Calculated values of estimated Vickers hardness and Debye temperature for 13 crystals that contain gallium follow. Method: WC. Program: SIESTA.

```
crystal	estimated Vickers hardness (GPa)	elastic Debye temperature (K)
GaInN2 (P-4m2)	9.9	443
GaP (zinc blende)	8.1	438
GaAlP2 (P-4m2)	7.3	469
Ga2AsP (P3m1)	7.0	373
Ga4As3P (P-43m)	6.6	349
GaAs (zinc blende)	6.3	329
GaInP2 (P-4m2)	5.9	345
Ga4Sb3P (P-43m)	5.0	278
Ga2SbAs (P3m1)	4.9	275
GaSb (wurtzite)	4.5	250
GaAlSb2 (P3m1)	4.4	264
Ga3InSb4 (P-43m)	3.9	229
GaIn3Sb4 (P-43m)	3.2	202
```

Where the Debye temperature is higher, the estimated Vickers hardness is usually higher too. GaAlP2 runs against this: its Debye temperature is higher than that of GaInN2 (469 K against 443 K), yet its estimated Vickers hardness is lower (7.3 GPa against 9.9 GPa). The 6 crystals that contain antimony have a mean estimated Vickers hardness of 4.3 GPa, the others one of 7.3 GPa. For GaInN2 the estimated Vickers hardness is 9.9 GPa, the highest estimated Vickers hardness listed. For GaIn3Sb4 it is 3.2 GPa, the lowest estimated Vickers hardness listed.